# Calculated elastic constant C44, longitudinal speed of sound and mean nearest-neighbour distance for crystals of space group I4_1md

The elastic constant C44, longitudinal speed of sound and mean nearest-neighbour distance shown here for 7 crystals of space group I4_1md come from MACE-MPA-0 calculations run in MACE.

\begin{tabular}{lrrr}
\hline
crystal & C44 (GPa) & longitudinal speed of sound (km/s) & mean nearest-neighbour distance (Å) \\
\hline
NbN & 157.8 & 8.41 & 2.232 \\
VS & 83.1 & 7.28 & 2.365 \\
NbP & 97.8 & 7.24 & 2.519 \\
TiMoN & 100.4 & 7.06 & 2.074 \\
HfGeO4 & 104.7 & 6.30 & 1.930 \\
NbAs & 93.5 & 6.18 & 2.615 \\
LaTiSi & 27.6 & 4.56 & 2.786 \\
\hline
\end{tabular}

As a rule, a higher elastic constant C44 goes with a smaller mean nearest-neighbour distance in this table, though not in every case. Compared with TiMoN, NbN has the higher elastic constant C44 (157.8 GPa against 100.4 GPa), yet its mean nearest-neighbour distance, at 2.232 Å against 2.074 Å, is larger. Mean nearest-neighbour distance rises at each step along NbN 2.232 Å, NbP 2.519 Å, NbAs 2.615 Å, where one element moves down its group. With 2.786 Å, LaTiSi has the largest mean nearest-neighbour distance listed, while HfGeO4 has the smallest at 1.930 Å.